**Elastic constant C44, minimum direct gap, elastic constant C33 and elastic constant C13 of crystals that contain oxygen**

For 8 crystals that contain oxygen, the elastic constant C44, minimum direct gap, elastic constant C33 and elastic constant C13 were calculated with AM05 using SIESTA, and the results are given below.

```
crystal     structure  C44 (GPa)  minimum direct gap (eV)  C33 (GPa)  C13 (GPa)
HfO2           rutile     105.74                     3.83        483      155.8
ZrO2         P4_2/nmc      37.14                     4.01        334       74.0
AlInO3            R3m     102.74                     2.26        320      121.8
Cu3AgO2          R-3m       2.73                     0.77        131       88.9
Bi2SeO2        I4/mmm      21.10                     1.32        122       45.7
BaSnO3            R-3      33.78                     2.87        121       53.8
Rb3K3Ag2O2      P-4m2       9.57                     0.17         36        8.4
BBiO4             I-4      15.96                     1.14         33       28.2
```

The minimum direct gap and the elastic constant C44 tend to rise together: a larger minimum direct gap usually goes with a higher elastic constant C44. ZrO2 and HfO2 go against this tendency. The minimum direct gap of ZrO2 is larger (4.01 eV against 3.83 eV), yet its elastic constant C44 is lower: 37.14 GPa against 105.74 GPa. The largest minimum direct gap in the table belongs to ZrO2, at 4.01 eV, and the smallest to Rb3K3Ag2O2, at 0.17 eV.